### Crystals that contain aluminium: densities of states near the Fermi level

This page collects calculated densities of states near the Fermi level for 13 crystals that contain aluminium. The calculations used LDA as implemented in Quantum ESPRESSO. Before these calculations, all structures had been relaxed with r2SCAN. The column for mean atomic mass is taken from the formula of each crystal rather than calculated.

```
crystal     structure  mean atomic mass (u)  DOS within 0.2 eV of the Fermi level (states/eV per atom)
TaNb2Al2W3         C2                121.53                                                       0.98
TiAl             Cmcm                 37.42                                                       0.79
Ca3Al           Fm-3m                 36.80                                                       0.74
Al3NiPtMo        Amm2                 71.78                                                       0.65
HfAl             Cmcm                102.74                                                       0.58
Al4Ni5Cu       P4/mmm                 46.49                                                       0.45
Al6CuPt         P-6m2                 52.56                                                       0.45
TiAl6Ni          C2/m                 33.56                                                       0.42
Al4CuPt2Ir       Cmmm                 94.23                                                       0.37
Al4GaIr5       P4/mmm                113.88                                                       0.36
Al6CuRh         P-6m2                 41.04                                                       0.36
Al6CuIr         P-6m2                 52.21                                                       0.34
Al4CoNiPt2         Pm                 76.96                                                       0.30
```

The highest density of states near the Fermi level in the table belongs to TaNb2Al2W3 (0.98 states/eV per atom), the lowest to Al4CoNiPt2 (0.30 states/eV per atom). In this set, the density of states near the Fermi level does not follow the mean atomic mass in any clear way. Crystals that contain iridium (3 of them) average 0.36 states/eV per atom in density of states near the Fermi level, compared with 0.57 states/eV per atom for the remaining entries.